The table lists the density of states near the Fermi level and volume per atom of 11 crystals of space group P4/mmm, which we calculate with PBEsol in VASP 6.6.1. The mean atomic mass does not come from the calculations but follows from the formula.

```
crystal    mean atomic mass (u)  DOS within 0.2 eV of the Fermi level (states/eV per atom)  volume per atom (Å³)
Ca2TiNbO6                 31.69                                                       0.19                 12.04
ZrZnSeO2                  53.51                                                       0.28                 17.88
Cu2AgPt                  107.51                                                       0.29                 13.51
AlFe5Si4                  41.85                                                       0.35                 10.42
ZnSiP2                    38.85                                                       0.39                 14.54
La2ScTiO6                 46.66                                                       0.40                 12.50
Ca2TaSnO6                 47.58                                                       0.42                 13.18
ScAlGa2O6                 30.74                                                       0.61                 11.39
Ti3AlRu2                  62.12                                                       0.62                 14.62
ScTi2BiO6                 44.57                                                       0.78                 11.56
NbCu                      78.23                                                       0.84                 14.64
```

Where the mean atomic mass is higher, the volume per atom is usually larger too. An exception is Cu2AgPt, whose mean atomic mass of 107.51 u is higher than that of ZrZnSeO2 (53.51 u), while its volume per atom, 13.51 Å³, is smaller than that of ZrZnSeO2, 17.88 Å³.

Averaged over the 3 crystals that contain scandium, the volume per atom comes to 11.82 Å³, against 13.85 Å³ for the rest. The volume per atom reaches its maximum for ZrZnSeO2 (17.88 Å³) and its minimum for AlFe5Si4 (10.42 Å³). The calculations do not tell whether each of these crystals can actually be made. Some of them exist only on paper.